The electron affinity, ionisation energy and band gap of 14 films that contain arsenic were calculated with PBE, using GPAW, and are given in the table. Relaxation of the structures was done earlier, with PBEsol.

| crystal | crystal structure | film | electron affinity (eV) | ionisation energy (eV) | band gap (eV) |
|---|---|---|---|---|---|
| SrZn2SbAs(11-20) | P3m1 | 8.7 Å | 3.1 | 3.82 | 0.8 |
| Ga2AsN(11-20) | P3m1 | 3.6 Å | 3.1 | 5.16 | 2.1 |
| AlIn2Sb2As(11-20) | P3m1 | 4.4 Å | 3.4 | 4.83 | 1.4 |
| Al3Sb2As(11-20) | P3m1 | 4.2 Å | 3.5 | 5.10 | 1.6 |
| Ga2InSb2As(11-20) | P3m1 | 4.3 Å | 3.5 | 4.77 | 1.3 |
| GaInAs2(100) | Pmn2_1 | 8.3 Å | 3.7 | 4.85 | 1.2 |
| Al2Ga4Sb3As3(010) | Cm | 12.5 Å | 3.9 | 4.59 | 0.7 |
| Ga3SbAs2(010) | Imm2 | 18.6 Å | 4.0 | 4.53 | 0.6 |
| Al2InAsP2(100) | Imm2 | 8.0 Å | 4.0 | 5.33 | 1.3 |
| Al3SbAs2(11-20) | P3m1 | 10.3 Å | 4.5 | 5.03 | 0.5 |
| Al2GaAs2P(100) | Imm2 | 9.9 Å | 4.5 | 5.27 | 0.8 |
| CdGeAsP(11-20) | R3m | 8.2 Å | 4.6 | 5.06 | 0.5 |
| Ga3AsP2(100) | I-4m2 | 5.8 Å | 4.9 | 5.13 | 0.3 |
| Ga2AsP(11-20) | R3m | 5.9 Å | 4.9 | 5.17 | 0.3 |

Band gap averages 0.6 eV over the 5 crystals that contain phosphorus and 1.1 eV over the remaining ones. Crystals with a larger electron affinity mostly have a smaller band gap, with some exceptions. Compare Al3Sb2As(11-20) and SrZn2SbAs(11-20). Al3Sb2As(11-20) has a larger electron affinity (3.5 eV vs 3.1 eV), but its band gap is larger: 1.6 eV vs 0.8 eV.